**Results for crystals that contain tantalum: formation energy, elastic constant C11, Poisson's ratio and elastic constant C12**

The table below lists the formation energy, elastic constant C11, Poisson's ratio and elastic constant C12 of 12 crystals that contain tantalum, all of which I calculated with SevenNet-0 in SevenNet 0.13.0.

| crystal | structure | formation energy (eV/atom) | C11 (GPa) | Poisson's ratio | C12 (GPa) |
|---|---|---|---|---|---|
| Ca2TaSnO6 | P4/mmm | -2.45 | 211.03 | 0.3109 | 132 |
| Ta3Co3SiGe2 | P-6 | -0.47 | 223.35 | 0.3943 | 153 |
| ZrTaSiC | R3m | -0.69 | 248.74 | 0.3230 | 109 |
| Ta3Mo2 | R-3m | -0.24 | 271.10 | 0.4287 | 204 |
| LiTaO2 | P6_3/mmc | -2.33 | 273.21 | 0.3448 | 172 |
| HfTaVN3 | P-6 | -1.03 | 280.35 | 0.3964 | 198 |
| TaCdO3 | cubic perovskite | -2.02 | 304.72 | 0.3763 | 108 |
| TaAl4C4 | P-3m1 | -0.24 | 310.48 | 0.2890 | 156 |
| TaW2Mo | Heusler | -0.17 | 313.83 | 0.4415 | 245 |
| SrCaTa2O6 | P4/mmm | -2.84 | 351.64 | 0.3523 | 96 |
| HfTaC2 | P-3m1 | -0.49 | 401.93 | 0.2801 | 132 |
| TaWCN | P-6m2 | -0.34 | 486.00 | 0.3654 | 278 |

- I found the highest elastic constant C12 for TaWCN, at 278 GPa, while the lowest belongs to SrCaTa2O6, at 96 GPa.
- As far as I can see, the formation energy tends to be higher where the elastic constant C12 is higher, with some exceptions.
- I noticed at least one case that does not fit. With 172 GPa, the elastic constant C12 of LiTaO2 is higher than the 132 GPa of HfTaC2, but the formation energy of LiTaO2 is lower, at -2.33 eV/atom against -0.49 eV/atom.
- The mean elastic constant C12 is 127 GPa among the 4 crystals that contain oxygen and 184 GPa among those that do not.

Not all of these crystals are necessarily possible to make, and calculations like mine cannot show which are. Some exist only on paper.